# Crystals of three elements: computed linear thermal expansion coefficient at 300 K, longitudinal speed of sound, Young's modulus and heat capacity at 300 K

We calculate the linear thermal expansion coefficient at 300 K, longitudinal speed of sound, Young's modulus and heat capacity at 300 K of 10 crystals of three elements with PBEsol, using Quantum ESPRESSO, and collect the results in the table below.

```
crystal                linear thermal expansion at 300 K (×10⁻⁶/K)  longitudinal speed of sound (km/s)  Young's modulus (GPa)  isobaric heat capacity at 300 K (J/(K·mol of atoms))
Cd3HgSe4 (P-43m)                                               3.5                               3.384                   40.1                                                    24
YB2C2 (P4/mbm)                                                 5.9                               9.006                  322.9                                                    14
CaCd2As2 (P-3m1)                                              15.3                               4.091                   79.6                                                    25
In2AsP (I-42d)                                                 4.3                               4.375                   75.2                                                    23
MgZn2Se3 (P3m1)                                                5.9                               4.366                   58.5                                                    23
LaSc3As4 (Pm-3m)                                              11.7                               5.254                  122.9                                                    24
Ba2NCl (R-3m)                                                 16.2                               3.836                   53.7                                                    24
Zr4PN3 (Pm-3m)                                                10.2                               7.602                  327.8                                                    22
HfNiSi (half-Heusler)                                          6.9                               5.576                  235.2                                                    23
BaSr3Cl8 (Pm-3m)                                              23.0                               4.093                   37.5                                                    25
```

- In most cases a higher longitudinal speed of sound comes with a higher Young's modulus.
- A comparison of MgZn2Se3 and CaCd2As2 runs against this tendency. MgZn2Se3 has the higher longitudinal speed of sound of the two (4.366 km/s against 4.091 km/s), while its Young's modulus (58.5 GPa) is lower than that of CaCd2As2 (79.6 GPa).
- Among the crystals, YB2C2 reaches the highest longitudinal speed of sound with 9.006 km/s, while Cd3HgSe4 shows the lowest longitudinal speed of sound with 3.384 km/s.